Calculations with LDA in CP2K gave the mean nearest-neighbour distance and density of the 9 crystals of space group Amm2 in this table. The mean atomic mass is not a calculated result. It follows from the formula.

\begin{tabular}{lrrr}
\hline
crystal & mean atomic mass (u) & mean nearest-neighbour distance (Å) & density (g/cm³) \\
\hline
Mg2Zn2TeS3 & 50.4 & 2.3941 & 3.689 \\
Al2In2Sb3As & 90.5 & 2.6058 & 5.119 \\
Al2In2BiAs3 & 89.7 & 2.5361 & 5.549 \\
Si5Sn3 & 62.1 & 2.4434 & 4.286 \\
PbZrO3 & 69.3 & 2.0709 & 8.172 \\
B4AsP3 & 26.4 & 1.9514 & 3.721 \\
ScAl3N4 & 22.7 & 1.8820 & 3.292 \\
KLaTi2O6 & 37.0 & 2.0696 & 5.345 \\
TiNiSi4 & 36.5 & 2.4217 & 4.738 \\
\hline
\end{tabular}

As a tendency, the mean atomic mass is higher where the mean nearest-neighbour distance is larger. Compare TiNiSi4 and PbZrO3: TiNiSi4 has the larger mean nearest-neighbour distance (2.4217 Å, 2.0709 Å), but the lower mean atomic mass (36.5 u, 69.3 u). At 2.6058 Å, the mean nearest-neighbour distance of Al2In2Sb3As is the largest. At 1.8820 Å, that of ScAl3N4 is the smallest. A near-equal mean nearest-neighbour distance (2.0709 Å against 2.0696 Å) does not give PbZrO3 and KLaTi2O6 a similar mean atomic mass. It is 69.3 u for PbZrO3 and 37.0 u for KLaTi2O6.